The table below lists the minimum direct gap, density, maximum zone-centre phonon frequency without LO shift and minimum optical phonon frequency of 9 crystals of space group Pmmm, all calculated with r2SCAN in VASP 6.6.1.

```
crystal     minimum direct gap (eV)  density (g/cm³)  max. phonon at Γ, no LO shift (cm⁻¹)  min. optical phonon at Γ (cm⁻¹)
SrCaAsCl                      0.456            3.463                                233.73                            50.38
MgCd3O4                       0.525            7.157                                504.25                            13.72
YSc2BN4                       0.665            4.628                                740.34                          -620.40
Sc2GaInN4                     0.825            6.056                                635.87                           -69.46
YSc2GaN4                      0.967            5.348                                623.68                          -130.68
YSc2InN4                      1.138            5.750                                617.06                           131.53
Sc2AlGaN4                     1.255            4.881                                720.49                            24.10
BaSrTiSnO6                    3.298            6.186                                767.54                          -222.51
Si3SnO8                       3.997            5.139                                972.81                           149.99
```

- The largest minimum direct gap belongs to Si3SnO8 (3.997 eV), while SrCaAsCl has the smallest (0.456 eV).
- As a rule of thumb, the maximum zone-centre phonon frequency without LO shift follows the minimum direct gap here. A crystal whose minimum direct gap is larger mostly has a maximum zone-centre phonon frequency without LO shift that is higher.
- One exception is YSc2InN4. Its minimum direct gap of 1.138 eV is larger than the 0.665 eV of YSc2BN4, but its maximum zone-centre phonon frequency without LO shift, at 617.06 cm⁻¹, is lower than that of YSc2BN4, at 740.34 cm⁻¹.
- Of the crystals in the table, 3 contain oxygen. Their mean minimum direct gap is 2.607 eV, against 0.884 eV for the others.

In the table of phonon frequencies, a negative number marks an imaginary frequency. Such a value means that the structure is not stable in the form shown.